For 8 crystals of space group Cmce that contain oxygen, the table gives the band gap and mean nearest-neighbour distance that VASP 6.6.1 yields at the PBEsol level.

```
crystal	band gap (eV)	mean nearest-neighbour distance (Å)
SiO2	5.480	1.61
Ba4SO3	1.990	2.66
LaSO	1.374	2.28
WBi2O6	0.633	2.05
LaSeO	0.419	2.39
MoBi2O6	0.181	2.05
LaTeO	0.000	2.55
La2NiO4	0.000	2.14
```

The mean nearest-neighbour distance does not follow the band gap in any clear way here. The band gap drops at every step of the series LaSO 1.374 eV, LaSeO 0.419 eV, LaTeO 0.000 eV. For the 4 crystals that contain lanthanum, the mean band gap is 0.448 eV, while the remaining crystals average 2.071 eV. The band gaps from PBEsol typically underestimate the measured ones.